This exercise uses 10 crystals of space group P-6m2. Their density of states near the Fermi level, mean nearest-neighbour distance and density come from calculations with rev-vdW-DF2 in VASP 6.6.1.

| crystal | DOS within 0.2 eV of the Fermi level (states/eV per atom) | mean nearest-neighbour distance (Å) | density (g/cm³) |
|---|---|---|---|
| TaTeSe | 1.035 | 2.7084 | 8.784 |
| HfWTe4 | 0.301 | 2.8145 | 8.771 |
| TaSnTe4 | 0.846 | 2.9493 | 7.675 |
| TiTaSi2 | 0.446 | 2.6622 | 7.665 |
| Tl2SbCl | 0.434 | 3.0916 | 7.625 |
| TiWP2I2 | 1.377 | 2.5957 | 6.224 |
| NbAlTe2Se2 | 1.134 | 2.7016 | 6.169 |
| Mo2P3 | 0.236 | 2.3292 | 6.076 |
| BeCu2SiC2 | 0.229 | 1.9654 | 4.915 |
| NbMoS4 | 0.437 | 2.4427 | 4.739 |

Tl2SbCl has the largest mean nearest-neighbour distance in the table, 3.0916 Å. The smallest mean nearest-neighbour distance belongs to BeCu2SiC2, with 1.9654 Å. Crystals with a higher density mostly have a larger mean nearest-neighbour distance as well. TaTeSe has a higher density than Tl2SbCl (8.784 g/cm³ against 7.625 g/cm³). Yet its mean nearest-neighbour distance is smaller: 2.7084 Å against 3.0916 Å.